## Mean nearest-neighbour distance, formation energy, Young's modulus and elastic constant C44 in crystals of space group I4/mcm, calculated values

The table lists 11 crystals of space group I4/mcm. For each crystal it gives the mean nearest-neighbour distance, formation energy, Young's modulus and elastic constant C44. All values were calculated with SevenNet-l3i5 in SevenNet.

```
crystal,mean nearest-neighbour distance (Å),formation energy (eV/atom),Young's modulus (GPa),C44 (GPa)
W5SiB2,2.33,-0.288,275.2,147
MnSi2,2.35,-0.354,175.9,60
WAs2,2.55,-0.009,142.6,47
Al5Co,2.51,-0.337,90.8,34
Al5Ni,2.53,-0.279,82.1,28
Al5Ru,2.57,-0.409,79.1,32
In2Ni,2.73,-0.163,62.5,18
Th2Al,3.10,-0.235,59.6,26
InRuSn4,2.91,-0.053,35.7,10
NaO3,1.67,-0.564,30.6,4
FePb2,2.89,0.328,29.8,5
```

Crystals with a higher elastic constant C44 mostly have a higher Young's modulus as well. This is a tendency, not a strict rule. Compare Al5Ru with Al5Ni. The elastic constant C44 is higher for Al5Ru, at 32 GPa against 28 GPa. The Young's modulus of Al5Ru, 79.1 GPa, is nevertheless lower than that of Al5Ni, 82.1 GPa. The Young's modulus ranges from 29.8 GPa to 275.2 GPa. The low end is FePb2. The high end is W5SiB2.